**Calculated formation energy and band gap for crystals of space group P3m1 that contain oxygen**

We calculated the formation energy and band gap of 7 crystals of space group P3m1 that contain oxygen with PBE, using GPAW 26.7.0, and the results are collected in the table. The mean atomic mass is not a calculated result. It follows directly from the formula.

```json
[
  {"crystal": "ZrSi3O8", "formation energy (eV/atom)": -2.78, "mean atomic mass (u)": 25.3, "band gap (eV)": 4.542},
  {"crystal": "TiSi3O8", "formation energy (eV/atom)": -2.74, "mean atomic mass (u)": 21.7, "band gap (eV)": 4.194},
  {"crystal": "MgZn5O6", "formation energy (eV/atom)": -1.62, "mean atomic mass (u)": 37.3, "band gap (eV)": 0.976},
  {"crystal": "Zn5CdO6", "formation energy (eV/atom)": -1.33, "mean atomic mass (u)": 44.6, "band gap (eV)": 0.224},
  {"crystal": "Mg2CdCo3O6", "formation energy (eV/atom)": -1.29, "mean atomic mass (u)": 36.2, "band gap (eV)": 0.000},
  {"crystal": "La2YTiO6", "formation energy (eV/atom)": -3.11, "mean atomic mass (u)": 51.1, "band gap (eV)": 0.000},
  {"crystal": "ZrTaNbO6", "formation energy (eV/atom)": -2.66, "mean atomic mass (u)": 51.2, "band gap (eV)": 0.000}
]
```

As a rule, though not a strict one, the crystals with a higher mean atomic mass are those with a smaller band gap. Zn5CdO6 does not fit this tendency: its mean atomic mass is higher than that of Mg2CdCo3O6 (44.6 u against 36.2 u), yet its band gap is larger (0.224 eV against 0.000 eV).